### Calculated values of change in volume per atom and distance to the site's neighbours for point defects in crystals that contain germanium

Calculations with PBEsol in GPAW 26.7.0 supply the change in volume per atom and distance to the site's neighbours of 15 point defects in crystals that contain germanium, and the table collects the results.

\begin{tabular}{lrrrr}
\hline
crystal & crystal structure & defect & change in volume (\%) & mean distance to neighbours (Å) \\
\hline
Si2Ge3Sn & I-4m2 & 16.7\% C & -10.8 & 1.997 \\
Si7Ge & R-3m & B-doped, cell of 32 atoms & -2.3 & 2.202 \\
Si3Ge & Cmcm & 16.7\% P & -1.7 & 2.372 \\
Si3Ge5Sn2 & R3m & P-doped, cell of 30 atoms & -0.5 & 2.465 \\
Si2Ge & P3m1 & 3.12\% P & -0.5 & 2.364 \\
Si11Ge & P3m1 & P-doped, cell of 48 atoms & -0.4 & 2.347 \\
GePbTeS & R3m & Bi-doped, cell of 28 atoms & -0.3 & 2.798 \\
Si10GeSn5 & P2 & Mg-doped, cell of 32 atoms & -0.1 & 2.590 \\
GeC & P3m1 & Ga-doped, cell of 30 atoms & 0.5 & 2.038 \\
WSiGe & I4mm & Al-doped, cell of 27 atoms & 0.5 & 2.684 \\
Ge4Sn & Imm2 & 6.25\% As & 1.2 & 2.523 \\
Si7Ge3 & Imm2 & 14.3\% As & 1.3 & 2.461 \\
Si3Ge3N8 & P-6 & In-doped, cell of 28 atoms & 3.2 & 2.032 \\
Zn4SiGeO8 & P3m1 & F-doped, cell of 28 atoms & 3.4 & 1.674 \\
ZnCu2GeSe4 & I-42m & Pb-doped, cell of 32 atoms & 5.1 & 2.839 \\
\hline
\end{tabular}

In this table, the change in volume per atom and the distance to the site's neighbours show no clear relation to each other.